The table lists the maximum shift of a host atom and outward shift of the neighbours of 19 antimony vacancies, calculated with PBE in VASP.

| crystal | crystal structure | defect | max. shift of a host atom (Å) | mean outward shift of neighbours (Å) |
|---|---|---|---|---|
| YPdSb | half-Heusler | Sb vacancy, cell of 23 atoms | 0.099 | 0.099 |
| InSb | zinc blende | Sb vacancy, cell of 31 atoms | 0.710 | -0.095 |
| Ga2InSb3 | P3m1 | Sb vacancy (next to 3 Ga and 1 In), cell of 23 atoms | 1.192 | -0.248 |
| Sb2As2Te3Se3 | – | Sb vacancy (next to 3 Se and 2 Te), sheet, cell of 29 atoms | 0.604 | -0.048 |
| Ti2Pb4Sb2O13 | Imm2 | Sb vacancy, cell of 41 atoms | 0.729 | 0.440 |
| CoSb3 | Im-3 | Sb vacancy, cell of 31 atoms | 0.385 | 0.072 |
| GaInSbP | P3m1 | Sb vacancy (site 1 of 3), cell of 35 atoms | 0.650 | -0.400 |
| GaSb | zinc blende | Sb vacancy, cell of 31 atoms | 0.662 | -0.154 |
| GaIn3Sb4 | P-43m | Sb vacancy, cell of 31 atoms | 0.636 | -0.230 |
| Al2GaIn2Sb5 | R3m | Sb vacancy (next to 1 Al and 3 Ga), cell of 29 atoms | 0.819 | -0.173 |
| AlGa4Sb4P | Cm | Sb vacancy (site 3 of 4), cell of 29 atoms | 0.774 | -0.158 |
| Ga5InSb4As2 | Cm | Sb vacancy (site 3 of 4), cell of 23 atoms | 0.863 | -0.154 |
| Al5Sb2P3 | R3m | Sb vacancy (site 1 of 2), cell of 39 atoms | 0.575 | -0.160 |
| In6Sb2AsP3 | P3m1 | Sb vacancy (site 2 of 2), cell of 35 atoms | 0.564 | -0.320 |
| Al3Sb2As | Imm2 | Sb vacancy, −1% biaxial strain in the (001) plane, cell of 29 atoms | 0.706 | -0.319 |
| GaAlSb2 | R3m | Sb vacancy (next to 1 Al and 3 Ga), cell of 27 atoms | 0.653 | -0.135 |
| In4Sb3As | P-4m2 | Sb vacancy (site 1 of 2), cell of 31 atoms | 0.720 | -0.052 |
| Sb6Te8Se | Cm | Sb vacancy (site 6 of 6), cell of 29 atoms | 0.194 | 0.018 |
| AlGa4InSb6 | P3m1 | Sb vacancy (site 1 of 6), cell of 35 atoms | 0.873 | -0.038 |

In this table there is no clear relation between the maximum shift of a host atom and the outward shift of the neighbours. The maximum shift of a host atom of the Sb vacancy in Ti2Pb4Sb2O13, 0.729 Å, is close to that of the Sb vacancy in In4Sb3As, 0.720 Å. Their outward shift of the neighbours, however, is quite different, at 0.440 Å and -0.052 Å.